Using UPET, I obtained the distance to the site's neighbours and change in volume per atom of 8 point defects in crystals that contain silicon at the PET-OMat-S level. These calculated values are listed in the table.

```
crystal	crystal structure	defect	mean distance to neighbours (Å)	change in volume (%)
Si2GeO6	C2	25% Al	1.75	-0.481
TiSiC2	P3m1	V-doped, cell of 36 atoms	1.92	-0.911
SiGe7	Cmm2	P-doped, −1% biaxial strain in the (110) plane, cell of 32 atoms	2.41	-0.273
Si3Sn	P-4m2	Ga-doped, cell of 32 atoms	2.53	0.562
SiGe	P-6m2	6.25% In	2.58	1.946
LaRu2Si2	I4/mmm	25% Sb	2.59	5.840
Pt3IrSi4	Pm	16.7% Ag	2.71	1.323
LiAlSi	P4/nmm	12.5% Cd	2.88	1.876
```

On the whole, the distance to the site's neighbours rises with the change in volume per atom: where the change in volume per atom is larger, the distance to the site's neighbours is mostly larger too. I find a departure from this tendency in SiGe with 6.25% In and Pt3IrSi4 with 16.7% Ag. The change in volume per atom is 1.946 % for SiGe with 6.25% In and 1.323 % for Pt3IrSi4 with 16.7% Ag, so it is larger for SiGe with 6.25% In, yet the distance to the site's neighbours of SiGe with 6.25% In, 2.58 Å, is smaller than the 2.71 Å of Pt3IrSi4 with 16.7% Ag. I find the largest distance to the site's neighbours for LiAlSi with 12.5% Cd (2.88 Å) and the smallest distance to the site's neighbours for Si2GeO6 with 25% Al (1.75 Å).